# Sheets that contain iodine: mean nearest-neighbour distance, energy above the bulk and layer spacing

We calculate the mean nearest-neighbour distance, energy above the bulk and layer spacing of 12 sheets that contain iodine with PET-MAD-S 1.6+D3(BJ), using UPET 0.3.1, and collect the results below.

| crystal | form | mean nearest-neighbour distance (Å) | energy above the bulk (J/m²) | layer spacing (Å) |
|---|---|---|---|---|
| KYI2F2 | 2 layers | 2.626 | 0.65 | 10.86 |
| BiSbS2I2 | 2 layers | 2.739 | 0.51 | 10.21 |
| BiIO | 3 layers | 2.681 | 0.28 | 9.07 |
| TiIN | 2 layers | 2.271 | 0.36 | 8.89 |
| ThTe2I2 | 2 layers | 3.011 | 0.23 | 7.40 |
| CuI | 2 layers | 2.580 | 0.32 | 7.15 |
| SnPb3I8 | 2 layers | 3.218 | 0.18 | 7.05 |
| PbI2 | 3 layers | 3.241 | 0.19 | 7.04 |
| CaCdI4 | 2 layers | 3.032 | 0.20 | 6.96 |
| BiI3 | 2 layers | 3.089 | 0.19 | 6.94 |
| Be2PI | 2 layers | 2.186 | 0.31 | 6.66 |
| ZnAl2P2I2 | 2 layers | 2.390 | 0.30 | 6.07 |

The energy above the bulk ranges from 0.18 J/m² for SnPb3I8 up to 0.65 J/m² for KYI2F2. Crystals with a higher energy above the bulk mostly have a smaller mean nearest-neighbour distance. Compare KYI2F2 and Be2PI. The energy above the bulk of KYI2F2 is higher, 0.65 J/m² against 0.31 J/m², yet its mean nearest-neighbour distance of 2.626 Å is larger than the 2.186 Å of Be2PI.